### Computed density of states near the Fermi level and degree of spin polarisation near the Fermi level of crystals that contain arsenic

Listed here are 7 crystals that contain arsenic with their density of states near the Fermi level and degree of spin polarisation near the Fermi level. These are calculated values, obtained with LAK in VASP 6.6.1, not measurements. Before these calculations, the structures had been relaxed with another method, r2SCAN. Unlike the other columns, the mean atomic mass was not calculated but simply taken from the formula.

```
crystal	DOS within 0.2 eV of the Fermi level (states/eV per atom)	degree of spin polarisation (%)	mean atomic mass (u)
CoRhAs (P-62m)	0.524	7	78.9
Fe4AsC2Cl (P-6m2)	0.514	18	44.7
Mn4AsC2Cl (P-6m2)	0.470	21	44.3
SrMnAuAs2 (I-4m2)	0.254	61	97.9
Cr3NiAs4 (P-3m1)	0.264	73	64.3
SrMnAgAs2 (I-4m2)	0.258	76	80.1
SrMnCuAs2 (I-4m2)	0.229	99	71.2
```

Of the crystals listed, SrMnCuAs2 has the highest degree of spin polarisation near the Fermi level, at 99 %, and CoRhAs has the lowest degree of spin polarisation near the Fermi level, at 7 %. As a rule, crystals with a higher density of states near the Fermi level have a lower degree of spin polarisation near the Fermi level, though the tendency is not strict.

One exception is Cr3NiAs4. Its density of states near the Fermi level is higher than that of SrMnAuAs2 (0.264 states/eV per atom against 0.254 states/eV per atom), yet its degree of spin polarisation near the Fermi level is higher (73 % against 61 %). The 3 crystals that contain strontium have a mean degree of spin polarisation near the Fermi level of 79 %. For the others the mean is 30 %.